Calculated density and volume per atom of crystals of space group R-3m that contain chlorine

The density and volume per atom of 12 crystals of space group R-3m that contain chlorine are listed below. They were computed with GPAW 26.7.0, using r2SCAN. The mean atomic mass in the table was not calculated. It is taken from the formula.

```
crystal,density (g/cm³),mean atomic mass (u),volume per atom (Å³)
Na2HCl,1.87,20.61,18.33
Cs2ClF,3.90,80.07,34.09
LiCuCl2,3.51,35.35,16.72
RbICl2,3.51,70.82,33.52
Ba2NCl,4.79,81.03,28.09
KICl2,3.06,59.22,32.10
Cs2Cd2Br3Cl3,4.42,83.67,31.45
Cu2H3ClO3,3.73,23.73,10.58
CsICl2,3.81,82.68,36.05
NaAgCl2,3.86,50.44,21.68
Ba2PCl,3.96,85.27,35.74
Cs2BrCl,3.46,95.29,45.72
```

The volume per atom of Cs2BrCl is 45.72 Å³, the largest in the table. The volume per atom of Cu2H3ClO3 is 10.58 Å³, the smallest. As a tendency, the volume per atom is larger in crystals whose mean atomic mass is higher. This does not hold for every pair. Compare Cs2Cd2Br3Cl3 with Cs2ClF. The mean atomic mass is higher for Cs2Cd2Br3Cl3 (83.67 u) than for Cs2ClF (80.07 u). Still, the volume per atom of Cs2Cd2Br3Cl3 is smaller, at 31.45 Å³ against 34.09 Å³. Likewise, Ba2NCl has a higher mean atomic mass than RbICl2 (81.03 u and 70.82 u). Its volume per atom does not follow. It is smaller, with 28.09 Å³ for Ba2NCl and 33.52 Å³ for RbICl2.